Results on band gaps for crystals that contain selenium

Calculations with GPAW 26.7.0 at the HSE06@PBE level have now been completed for 20 crystals that contain selenium, and the table gives their band gaps. Relaxation of the structures had been done with PBE before this step. As for the mean atomic mass, it is given by the formula rather than computed.

| crystal | structure | band gap (eV) | mean atomic mass (u) |
|---|---|---|---|
| Zn2Pb4Te5Se | Pm | 0.943 | 139.71 |
| Cd5PbTe5Se | P3m1 | 1.074 | 123.85 |
| Pb6SeS5 | P-3m1 | 0.831 | 123.54 |
| Sb2Te2Se | Cm | 0.305 | 115.54 |
| Cd10Te8SeS | Cm | 0.923 | 112.80 |
| Cs5AgSe3 | P-62m | 1.716 | 112.15 |
| WSe3 | P-42_1m | 1.413 | 105.19 |
| ZnCd2PbSe4 | P3m1 | 1.678 | 101.66 |
| NaLaTeSe | R3m | 2.458 | 92.12 |
| Zn3HgSe4 | P3m1 | 0.978 | 89.08 |
| Hf2Pt2SeS7 | Cm | 1.242 | 87.54 |
| K2HgSiSe4 | I-4 | 2.238 | 77.84 |
| ZnGa2Se4 | I-4 | 2.207 | 74.39 |
| ZnAl2Se4 | spinel | 2.281 | 62.18 |
| Na3NbSe4 | I-43m | 2.268 | 59.72 |
| Li2CdSiSe4 | I-4 | 3.200 | 58.78 |
| ZnBeSe2 | I-42d | 3.395 | 58.08 |
| NaAsSeS | R3m | 1.551 | 52.24 |
| Mg8TeSe3S4 | P3m1 | 2.011 | 42.95 |
| Ca2WSeO8 | I-4 | 5.664 | 39.25 |

The largest band gap in the table belongs to Ca2WSeO8, at 5.664 eV, and the smallest to Sb2Te2Se, at 0.305 eV. Crystals with a higher mean atomic mass mostly have a smaller band gap, though not in every case. Against this trend, NaLaTeSe has a higher mean atomic mass than NaAsSeS (92.12 u and 52.24 u), but its band gap of 2.458 eV is larger than the 1.551 eV of NaAsSeS. Another exception concerns Cs5AgSe3 and Zn3HgSe4. With 112.15 u against 89.08 u, Cs5AgSe3 has the higher mean atomic mass of the two, but its band gap (1.716 eV) is larger than that of Zn3HgSe4 (0.978 eV).